Here are 10 crystals that contain platinum with their Poisson's ratio, transverse speed of sound, formation energy and density. The values were calculated with PET-OMAD-S, using UPET 0.3.1.

```json
[
  {"crystal": "PdPtS2", "structure": "Pmm2", "Poisson's ratio": 0.412, "transverse speed of sound (km/s)": 1.616, "formation energy (eV/atom)": -0.4415, "density (g/cm³)": 8.3},
  {"crystal": "ZnPtSn2", "structure": "P-3m1", "Poisson's ratio": 0.371, "transverse speed of sound (km/s)": 1.505, "formation energy (eV/atom)": -0.3601, "density (g/cm³)": 10.0},
  {"crystal": "LiGaInPt", "structure": "F-43m", "Poisson's ratio": 0.415, "transverse speed of sound (km/s)": 1.347, "formation energy (eV/atom)": -0.5393, "density (g/cm³)": 10.2},
  {"crystal": "PdPtGe2", "structure": "Pmc2_1", "Poisson's ratio": 0.344, "transverse speed of sound (km/s)": 2.089, "formation energy (eV/atom)": -0.5163, "density (g/cm³)": 11.6},
  {"crystal": "Nb3Pt", "structure": "Pm-3n", "Poisson's ratio": 0.331, "transverse speed of sound (km/s)": 2.547, "formation energy (eV/atom)": -0.4325, "density (g/cm³)": 11.6},
  {"crystal": "Cd3Pt3Sn2", "structure": "Pm", "Poisson's ratio": 0.391, "transverse speed of sound (km/s)": 1.306, "formation energy (eV/atom)": -0.2932, "density (g/cm³)": 12.7},
  {"crystal": "Cu2AgPt", "structure": "R-3m", "Poisson's ratio": 0.344, "transverse speed of sound (km/s)": 2.091, "formation energy (eV/atom)": -0.0180, "density (g/cm³)": 13.0},
  {"crystal": "PtSi", "structure": "CsCl type", "Poisson's ratio": 0.460, "transverse speed of sound (km/s)": 1.102, "formation energy (eV/atom)": -0.3013, "density (g/cm³)": 13.0},
  {"crystal": "Pt2SiGe", "structure": "P2_1/c", "Poisson's ratio": 0.348, "transverse speed of sound (km/s)": 2.109, "formation energy (eV/atom)": -0.6162, "density (g/cm³)": 13.1},
  {"crystal": "La2Pd3Pt3", "structure": "P-4m2", "Poisson's ratio": 0.232, "transverse speed of sound (km/s)": 2.566, "formation energy (eV/atom)": -0.6896, "density (g/cm³)": 13.8}
]
```

Of the crystals in the table, La2Pd3Pt3 has the highest transverse speed of sound (2.566 km/s) and PtSi the lowest transverse speed of sound (1.102 km/s). As a rough guide, the crystals whose Poisson's ratio is higher are mostly the ones whose transverse speed of sound is lower. The tendency does not hold for Pt2SiGe and PdPtGe2. Although Pt2SiGe has a higher Poisson's ratio (0.348 against 0.344), its transverse speed of sound (2.109 km/s) is higher than that of PdPtGe2 (2.089 km/s).